The table below lists the effective electron mass, density and volume per atom of 8 crystals that contain tellurium, all calculated with PBEsol in CP2K.

```
crystal       structure  electron mass (mₑ)  density (g/cm³)  volume per atom (Å³)
Rb3NbTe4          I-42m               1.063              3.2                 56.20
MgTe        zinc blende               0.119              3.7                 34.28
CaTe          rock salt               0.319              4.4                 31.85
LiInTe2           I-42d               0.180              4.7                 33.00
AlGaAg2Te4          I-4               0.061              5.5                 30.81
CdTe           wurtzite               0.051              5.7                 34.90
Cd2PbTe2Se           Cm               0.289              6.0                 35.23
TaCu3Te3Se          R3m               0.961              7.0                 24.87
```

In this table the density and the effective electron mass are not related in any clear way. Rb3NbTe4 has the largest effective electron mass here, 1.063 mₑ, while CdTe has the smallest effective electron mass, 0.051 mₑ. It is worth keeping in mind that such calculations cannot tell us whether each of these crystals can be made, and a few exist only on paper.